## A table of density and mean nearest-neighbour distance for elemental crystals

Here we present density and mean nearest-neighbour distance for 10 elemental crystals, all calculated with PBE+D3 in CP2K.

| crystal | structure | density (g/cm³) | mean nearest-neighbour distance (Å) |
|---|---|---|---|
| Se | P3_221 | 5.112 | 2.452 |
| Ga | Cmce | 5.802 | 2.499 |
| Si | Pm-3m | 2.931 | 2.515 |
| Se | Pbam | 5.834 | 2.657 |
| As | R-3m | 6.177 | 2.721 |
| Al | hcp | 2.768 | 2.806 |
| As | bcc | 6.658 | 2.895 |
| Bi | R-3m | 9.678 | 3.093 |
| In | bcc | 7.035 | 3.277 |
| Ca | bcc | 1.505 | 3.858 |

No clear trend links the mean nearest-neighbour distance to the density within this table.